### Lattice parameter b and lattice parameter c of crystals of space group P2_1 that contain bismuth

This table contains 6 crystals of space group P2_1 that contain bismuth. Their lattice parameter b and lattice parameter c were not taken from experiment but calculated with PBEsol in VASP.

```
crystal     b (Å)  c (Å)
GaRu2Bi      5.12   5.07
Pt2BiN3      5.84   6.41
Pt2Bi3P      6.47   6.51
Pd2Bi2TeSe   6.54   6.54
Pt2Bi3As     6.54   6.56
Pt2Bi3Sb     6.66   6.66
```

For most crystals in the table, a larger lattice parameter b is accompanied by a larger lattice parameter c. When one element is exchanged for the next heavier member of its group, as in Pt2Bi3P 6.51 Å, Pt2Bi3As 6.56 Å, Pt2Bi3Sb 6.66 Å, the lattice parameter c rises each time. The largest lattice parameter c in the table is found for Pt2Bi3Sb (6.66 Å), the smallest for GaRu2Bi (5.07 Å).